We ran optB88-vdW calculations in CP2K 2026.2 on 8 crystals that contain selenium, and the table shows the resulting band gap and elastic constant C33.

```
crystal             band gap (eV)  C33 (GPa)
LiTaSe2 (P6_3/mmc)          0.705     113.87
Mo2SeS3 (P3m1)              0.680      56.39
GaInSe2 (P-6m2)             0.240      46.19
GeSn2Te2Se (P-3m1)          0.239      68.45
Bi2Te2Se (R-3m)             0.198      33.42
InSe (P6_3/mmc)             0.177      34.48
Ti3Se5S (P3m1)              0.000      37.65
TiSe2 (CdI2 type)           0.000      36.74
```

The band gap and the elastic constant C33 broadly move together here, with a larger band gap typically paired with a higher elastic constant C33. The tendency does not hold for Bi2Te2Se and Ti3Se5S. Although the band gap of Bi2Te2Se is larger (0.198 eV against 0.000 eV), its elastic constant C33 is lower than that of Ti3Se5S (33.42 GPa against 37.65 GPa).